**Crystals that contain nitrogen compared by shear modulus and volume per atom**

For 13 crystals that contain nitrogen, the shear modulus and volume per atom given here were computed with PW91, using SIESTA.

<table>
<tr><th>crystal</th><th>shear modulus (GPa)</th><th>volume per atom (Å³)</th></tr>
<tr><td>K10IN3 (P-6m2)</td><td>5.3</td><td>36.917</td></tr>
<tr><td>Al3As2N (I-4m2)</td><td>47.7</td><td>18.466</td></tr>
<tr><td>YGaN2 (P-4m2)</td><td>36.4</td><td>15.124</td></tr>
<tr><td>MgSnN2 (P3m1)</td><td>54.1</td><td>14.840</td></tr>
<tr><td>MgHg2N2 (P-3m1)</td><td>37.6</td><td>14.498</td></tr>
<tr><td>Y2InN3 (P-3m1)</td><td>85.5</td><td>14.251</td></tr>
<tr><td>ScV2BrN2 (P-6m2)</td><td>58.9</td><td>13.205</td></tr>
<tr><td>MgGeN2 (P3m1)</td><td>65.0</td><td>12.596</td></tr>
<tr><td>YAlIn2N4 (Cmmm)</td><td>89.7</td><td>12.502</td></tr>
<tr><td>ScInN2 (R-3m)</td><td>103.8</td><td>12.376</td></tr>
<tr><td>WN (wurtzite)</td><td>70.0</td><td>11.951</td></tr>
<tr><td>Sc2AlN3 (P-3m1)</td><td>145.4</td><td>10.530</td></tr>
<tr><td>TiN (rock salt)</td><td>188.1</td><td>9.645</td></tr>
</table>

The highest shear modulus in the set belongs to TiN (188.1 GPa), and the lowest belongs to K10IN3 (5.3 GPa). There is a broad tendency for the shear modulus to move opposite to the volume per atom, so that a larger volume per atom mostly comes with a lower shear modulus. Compare Y2InN3 with MgGeN2. The former has the larger volume per atom, 14.251 Å³ against 12.596 Å³, but its shear modulus is higher, 85.5 GPa against 65.0 GPa.